Calculated density and volume per atom of crystals that contain boron

This table holds the density and volume per atom that I calculated for 12 crystals that contain boron. The calculations were done with PBE in VASP. The column with the mean atomic mass comes from the formulas, not from the calculations.

| crystal | structure | density (g/cm³) | volume per atom (Å³) | mean atomic mass (u) |
|---|---|---|---|---|
| BBi | wurtzite | 8.7 | 20.96 | 110 |
| Al3WB2 | P4/mmm | 5.5 | 14.30 | 48 |
| PtB10 | P4/mmm | 5.5 | 8.39 | 28 |
| ZrB2 | fluorite | 4.5 | 13.73 | 38 |
| YB3 | Pmma | 4.5 | 11.24 | 30 |
| AlB2As3 | P1 | 4.5 | 16.95 | 46 |
| CrB3S2 | P6_3/mmc | 4.1 | 9.93 | 25 |
| Sc4BP3 | Pm | 3.4 | 17.39 | 35 |
| SiB | P-1 | 2.9 | 11.13 | 19 |
| CaB3C3 | P4/mmm | 2.8 | 9.28 | 16 |
| Ca3BF | Pm-3m | 1.8 | 28.48 | 30 |
| LiBH3 | Cm | 1.0 | 6.97 | 4 |

I find the largest volume per atom for Ca3BF (28.48 Å³) and the smallest for LiBH3 (6.97 Å³). Sorting by volume per atom shows a tendency: the crystals with a larger volume per atom mostly have a higher mean atomic mass. This does not hold for Ca3BF and Al3WB2. Although Ca3BF has the larger volume per atom (28.48 Å³ against 14.30 Å³), its mean atomic mass of 30 u is lower than that of Al3WB2, 48 u.